### The density of states near the Fermi level, mean nearest-neighbour distance, net spin moment per atom and work function of films with (010) faces

We calculate the density of states near the Fermi level, mean nearest-neighbour distance, net spin moment per atom and work function of 7 films with (010) faces with PBE, using VASP 6.6.1, and collect the values in the table below.

| crystal | crystal structure | film | DOS within 0.2 eV of the Fermi level (states/eV per atom) | mean nearest-neighbour distance (Å) | net moment per atom (μB) | work function (eV) |
|---|---|---|---|---|---|---|
| FeCoB(010) | Pbcm | 5.0 Å | 1.06 | 1.973 | 1.12 | 3.797 |
| FeNiB2(010) | Amm2 | 8.8 Å | 0.53 | 1.934 | 0.33 | 4.628 |
| Fe3Co2Ni(010) | Cmmm | 11.7 Å | 0.99 | 2.431 | 2.08 | 4.698 |
| Na2CuO2(010) | Immm | 4.5 Å | 0.27 | 2.073 | 0.18 | 2.767 |
| TiVO4(010) | Cmmm | 9.9 Å | 0.35 | 1.894 | 0.17 | 5.390 |
| MnNiP(010) | Pnma | 6.9 Å | 0.80 | 2.262 | 1.04 | 4.599 |
| FeSb2(010) | – | 13 Å, Sb at the surface | 0.82 | 2.564 | 0.41 | 4.674 |

The net spin moment per atom ranges from 0.17 μB for TiVO4(010) to 2.08 μB for Fe3Co2Ni(010). Where the net spin moment per atom is larger, the density of states near the Fermi level is mostly higher too. The tendency does not hold for Fe3Co2Ni(010) and FeCoB(010). With 2.08 μB against 1.12 μB, Fe3Co2Ni(010) has the larger net spin moment per atom, yet its density of states near the Fermi level is lower: 0.99 states/eV per atom against 1.06 states/eV per atom. Averaged over the 3 crystals that contain nickel, the net spin moment per atom is 1.15 μB, compared with 0.47 μB for the rest.